Volume per atom and Young's modulus of crystals that contain indium

The table below lists 10 crystals that contain indium with their volume per atom and Young's modulus. All values were calculated with PBEsol in VASP.

| crystal | structure | volume per atom (Å³) | Young's modulus (GPa) |
|---|---|---|---|
| InCuPt | half-Heusler | 17.291 | 41 |
| In6SbAs2P3 | P-4m2 | 27.773 | 70 |
| K2NaInF6 | Fm-3m | 15.784 | 58 |
| InAu3 | Cu3Au type | 17.923 | 53 |
| Sc3AlInN5 | Cm | 10.938 | 347 |
| InCuSe2 | P3m1 | 24.090 | 50 |
| GaInO3 | R-3 | 11.195 | 198 |
| TiInAu | half-Heusler | 20.336 | 123 |
| AlInO3 | Imma | 9.987 | 268 |
| InN | NiAs type | 12.937 | 116 |

On the whole, a larger volume per atom tends to come with a lower Young's modulus. An exception: In6SbAs2P3 has a volume per atom of 27.773 Å³ and InCuPt one of 17.291 Å³, so the volume per atom of In6SbAs2P3 is larger. Even so, the Young's modulus of In6SbAs2P3 (70 GPa) is higher than that of InCuPt (41 GPa). Looking at the Young's modulus column, the values range from 41 GPa for InCuPt up to 347 GPa for Sc3AlInN5.